Bulk modulus, maximum zone-centre phonon frequency without LO shift, elastic constant C13 and mean nearest-neighbour distance in a set of crystals of space group I4/mmm

For 14 crystals of space group I4/mmm, the bulk modulus, maximum zone-centre phonon frequency without LO shift, elastic constant C13 and mean nearest-neighbour distance were calculated with EAM, using LAMMPS, and the results are collected in the following table.

| crystal | bulk modulus (GPa) | max. phonon at Γ, no LO shift (cm⁻¹) | C13 (GPa) | mean nearest-neighbour distance (Å) |
|---|---|---|---|---|
| Au8Pt | 166.30 | 114.2 | 158.4 | 2.85 |
| AgPd3 | 172.13 | 206.0 | 155.9 | 2.78 |
| TaMo2 | 238.05 | 226.3 | 174.3 | 2.76 |
| Cu2Pb | 84.40 | 178.7 | 73.4 | 2.71 |
| Co3Ag | 159.83 | 261.3 | 141.2 | 2.63 |
| Fe2CoPd | 158.17 | 258.0 | 143.5 | 2.60 |
| FeNi2Pd | 147.92 | 270.1 | 133.2 | 2.58 |
| Fe12PdPt3 | 151.88 | 265.0 | 144.0 | 2.57 |
| Fe2CoPt | 175.85 | 267.6 | 167.0 | 2.56 |
| AlCu8 | 144.18 | 284.4 | 128.6 | 2.55 |
| NiCu2Pt | 180.56 | 276.5 | 155.8 | 2.53 |
| Ti3Co4 | 139.07 | 288.2 | 131.4 | 2.53 |
| Fe4Ni3Pt | 159.28 | 294.0 | 145.0 | 2.52 |
| Fe2CoNi | 139.99 | 296.7 | 128.2 | 2.51 |

TaMo2 shows the highest bulk modulus in the table (238.05 GPa), while the lowest belongs to Cu2Pb (84.40 GPa). A tendency can be seen in the table: a higher elastic constant C13 mostly comes with a higher bulk modulus. An exception is Au8Pt. Its elastic constant C13 of 158.4 GPa exceeds the 155.8 GPa of NiCu2Pt, but its bulk modulus, 166.30 GPa, is lower than that of NiCu2Pt, 180.56 GPa.